**Calculated effective hole mass, band gap and mean nearest-neighbour distance for crystals that contain arsenic**

The 12 crystals that contain arsenic in this table are compared by effective hole mass, band gap and mean nearest-neighbour distance. The calculations used r2SCAN+D4 and were run in VASP 6.6.1. No calculation is involved in the mean atomic mass, which follows from the composition given by the formula. Whether every crystal listed here can actually be made is not settled by such calculations, and some are known only on paper.

| crystal | structure | hole mass (mₑ) | band gap (eV) | mean nearest-neighbour distance (Å) | mean atomic mass (u) |
|---|---|---|---|---|---|
| CdAs2 | I4_122 | 0.207 | 0.613 | 2.5301 | 87.4 |
| AlGa3SbAs3 | Amm2 | 0.134 | 0.699 | 2.4699 | 72.8 |
| Al2SbAs | P3m1 | 0.266 | 0.786 | 2.5136 | 62.7 |
| AlB2AsP2 | I-4m2 | 0.286 | 0.875 | 2.0826 | 30.9 |
| GaAs | wurtzite | 0.146 | 1.034 | 2.4417 | 72.3 |
| Al2Ga3As5 | R3m | 0.186 | 1.401 | 2.4452 | 63.8 |
| AlInAsP | Pmm2 | 0.230 | 1.476 | 2.4467 | 61.9 |
| Ag6AsPO6 | R3 | 0.832 | 1.706 | 1.9473 | 60.7 |
| MgSiAs2 | Pna2_1 | 0.341 | 1.767 | 2.4031 | 50.6 |
| Al4GaInAs6 | C222 | 0.237 | 1.767 | 2.4643 | 61.8 |
| Al2GaAs2P | Imm2 | 0.260 | 1.774 | 2.3898 | 50.8 |
| AlAs | wurtzite | 0.334 | 2.122 | 2.4477 | 51.0 |

Sorted by effective hole mass, the crystals fall roughly into the reverse order by mean atomic mass. A larger effective hole mass usually comes with a lower mean atomic mass. The tendency does not hold for Ag6AsPO6 and AlB2AsP2. The effective hole mass of Ag6AsPO6, 0.832 mₑ, is larger than that of AlB2AsP2, 0.286 mₑ, but its mean atomic mass, 60.7 u, is higher than the 30.9 u of AlB2AsP2. The 4 crystals that contain phosphorus have a mean effective hole mass of 0.402 mₑ. For the others the mean is 0.231 mₑ. Of the crystals listed, Ag6AsPO6 has the largest effective hole mass, 0.832 mₑ, and AlGa3SbAs3 has the smallest, 0.134 mₑ.